## The density and mean nearest-neighbour distance of crystals that contain titanium

For 9 crystals that contain titanium we compute the density and mean nearest-neighbour distance with PET-OMat-S, using UPET, and collect the results in the table below. The column of mean atomic masses follows from the formulas and owes nothing to the calculations.

```
crystal     structure  mean atomic mass (u)  density (g/cm³)  mean nearest-neighbour distance (Å)
TiNbS4         I4_1/a                 44.84              3.9                                 2.36
BaSrZrTiO6       Pmmm                 46.00              5.5                                 2.19
HfTiNbVO8          Pm                 41.52              5.9                                 1.99
ZrTi3N4          R-3m                 36.36              5.9                                 2.16
Ti2Ga3           P4/m                 60.98              6.4                                 2.67
TiTaSi4          Pmma                 56.86              6.4                                 2.52
TiZnGa2        P4/mmm                 63.17              6.8                                 2.78
HfTi3        P6_3/mmc                 80.52              7.2                                 2.93
TiRu2MoN2        P4mm                 62.33              8.6                                 2.03
```

For the mean nearest-neighbour distance, HfTi3 marks the upper end of the table at 2.93 Å, and HfTiNbVO8 marks the lower end at 1.99 Å. On the whole, the mean nearest-neighbour distance grows with the mean atomic mass, although the trend admits exceptions. TiRu2MoN2 and TiNbS4 depart from the trend. With a mean atomic mass of 62.33 u, TiRu2MoN2 exceeds TiNbS4 (44.84 u), yet the mean nearest-neighbour distance of TiRu2MoN2, 2.03 Å, is smaller than that of TiNbS4, 2.36 Å.